For 11 crystals that contain niobium I calculated the formation energy, mean nearest-neighbour distance and effective electron mass with r2SCAN+rVV10, using VASP 6.6.1. The results are in the table.

| crystal | formation energy (eV/atom) | mean nearest-neighbour distance (Å) | electron mass (mₑ) |
|---|---|---|---|
| Li2TaNbO6 (C2) | -2.880 | 1.986 | 1.45 |
| Na2TaNbO6 (R3) | -2.834 | 2.009 | 0.80 |
| Na2TaNbO6 (C2) | -2.827 | 2.035 | 2.66 |
| Na2NbSbO6 (R-3) | -2.293 | 2.044 | 0.54 |
| NbSn2BiO6 (R3) | -1.853 | 2.063 | 1.06 |
| NbPb2BiO6 (Pmm2) | -1.856 | 2.080 | 0.54 |
| LaNbPb2O6 (Pmm2) | -2.465 | 2.082 | 0.40 |
| NbBiC2 (R3m) | 0.714 | 2.133 | 0.41 |
| NbFeP (half-Heusler) | -0.645 | 2.390 | 0.29 |
| NbTl3P2Cl2 (Fmm2) | -0.515 | 2.592 | 0.67 |
| NbFeBi (half-Heusler) | 0.140 | 2.612 | 0.35 |

- As a rule in this table, a larger mean nearest-neighbour distance goes together with a smaller effective electron mass.
- One pair that does not fit is NbTl3P2Cl2 (mean nearest-neighbour distance 2.592 Å, effective electron mass 0.67 mₑ) and LaNbPb2O6 (mean nearest-neighbour distance 2.082 Å, effective electron mass 0.40 mₑ). The mean nearest-neighbour distance of NbTl3P2Cl2 is larger, and still its effective electron mass is larger.
- The 3 crystals that contain tantalum have a mean effective electron mass of 1.64 mₑ, the others one of 0.53 mₑ.
- Na2TaNbO6 (C2) and Na2NbSbO6 have nearly the same mean nearest-neighbour distance (2.035 Å and 2.044 Å) but clearly different effective electron masses: 2.66 mₑ and 0.54 mₑ.
- Na2TaNbO6 (C2) has the largest effective electron mass in the table, 2.66 mₑ, and NbFeP has the smallest effective electron mass, 0.29 mₑ.